Calculated density of states near the Fermi level, change in volume per atom and distance to the site's neighbours are tabulated for 6 point defects in crystals that contain oxygen. Calculations were done with LDA in CP2K 2026.2.

| crystal | crystal structure | defect | DOS within 0.4 eV of the Fermi level (states/eV per atom) | change in volume (%) | mean distance to neighbours (Å) |
|---|---|---|---|---|---|
| CuSn3O4 | P4mm | 16.7% Al | 0.10 | 0.16 | 1.8363 |
| SnO | P4/nmm | 6.25% N, +1.2% biaxial strain in the (001) plane | 0.11 | 0.19 | 2.1678 |
| CdSn5O6 | Pmm2 | 16.7% N | 0.16 | 1.86 | 2.1651 |
| MgCu2O3 | Pmmn | 8.33% N | 0.34 | −0.90 | 2.0442 |
| ZnCuO2 | P3m1 | 25% Ga | 0.56 | 0.70 | 1.8654 |
| PbO2 | Pnma | Ga-doped, cell of 24 atoms | 0.58 | −1.87 | 2.1304 |

Knowing the change in volume per atom of a crystal here says little about its distance to the site's neighbours. A mean distance to the site's neighbours of 1.9153 Å is found for the 3 crystals that contain copper, against 2.1544 Å for the rest. The largest distance to the site's neighbours is found for SnO with 6.25% N (2.1678 Å), the smallest for CuSn3O4 with 16.7% Al (1.8363 Å).